Here I report calculated substitution energy, distance to the site's neighbours, density of states near the Fermi level and change in volume per atom for 6 hafnium-doped crystals. All values come from PBE calculations carried out in VASP 6.6.1.

```
crystal  crystal structure                                                                defect  substitution energy (eV)  mean distance to neighbours (Å)  DOS within 0.4 eV of the Fermi level (states/eV per atom)  change in volume (%)
LiTiO2            I4_1/amd                                            Hf-doped, cell of 32 atoms                    −0.249                             2.09                                                       0.31                  2.55
Ti3CN2               P-3m1                                            Hf-doped, cell of 24 atoms                     0.014                             2.18                                                       0.37                  2.14
Zr2TiN3             I4/mmm                                            Hf-doped, cell of 30 atoms                    −0.132                             2.23                                                       0.39                 −0.26
ZrTiN2                Amm2                                            Hf-doped, cell of 24 atoms                    −0.214                             2.24                                                       0.41                  1.40
TaP                WC type  Hf-doped, −1.2% biaxial strain in the (0001) plane, cell of 36 atoms                    −0.139                             2.57                                                       0.22                  0.36
KIn4                I4/mmm                                            Hf-doped, cell of 25 atoms                     2.189                             3.91                                                       0.46                 −0.63
```

Hf-doped KIn4 shows the highest substitution energy in the table, 2.189 eV, while Hf-doped LiTiO2 shows the lowest, −0.249 eV. I observe a tendency for the substitution energy to decrease as the change in volume per atom increases, with some exceptions. An exception is found for Hf-doped Ti3CN2 and Hf-doped TaP: the change in volume per atom of Hf-doped Ti3CN2 is larger (2.14 % against 0.36 %), yet its substitution energy is higher (0.014 eV against −0.139 eV). Defect energies are given for neutral defects, with atoms exchanged with the pure elements.